For 11 films with (110) faces, the table reports the surface energy and density of states near the Fermi level. All entries come from PBEsol calculations that we run in FLEUR.

\begin{tabular}{lrrrr}
\hline
crystal & crystal structure & film & surface energy (J/m²) & DOS within 0.2 eV of the Fermi level (states/eV per atom) \\
\hline
In(110) & bcc & 7.9 Å & 0.39 & 0.51 \\
Al(110) & fcc & 8.5 Å & 1.18 & 0.54 \\
LiPd(110) & CsCl type & 6.2 Å & 1.22 & 0.38 \\
MgTi(110) & CsCl type & 11.8 Å & 1.41 & 1.51 \\
YAl(110) & CsCl type & 10.1 Å & 1.22 & 0.59 \\
PdRh(110) & P4/mmm & 7.7 Å & 2.32 & 1.82 \\
PbBi(110) & P4/mmm & 4.9 Å & 0.34 & 0.46 \\
NiCu(110) & P4/mmm & 5.2 Å & 2.34 & 1.74 \\
AlCo(110) & CsCl type & 6.0 Å & 2.47 & 0.87 \\
AlRu(110) & CsCl type & 4.2 Å & 2.67 & 1.50 \\
Mo(110) & bcc & 6.6 Å & 3.26 & 1.00 \\
\hline
\end{tabular}

Of all entries, PdRh(110) shows the highest density of states near the Fermi level, at 1.82 states/eV per atom, while LiPd(110) shows the lowest density of states near the Fermi level, at 0.38 states/eV per atom. A higher density of states near the Fermi level mostly goes with a higher surface energy in this set. The trend does not hold for PdRh(110) and Mo(110). Although the density of states near the Fermi level of PdRh(110) is higher (1.82 states/eV per atom against 1.00 states/eV per atom), its surface energy is lower (2.32 J/m² against 3.26 J/m²). MgTi(110) and AlRu(110) have nearly the same density of states near the Fermi level (1.51 states/eV per atom and 1.50 states/eV per atom) but clearly different surface energy (1.41 J/m² and 2.67 J/m²).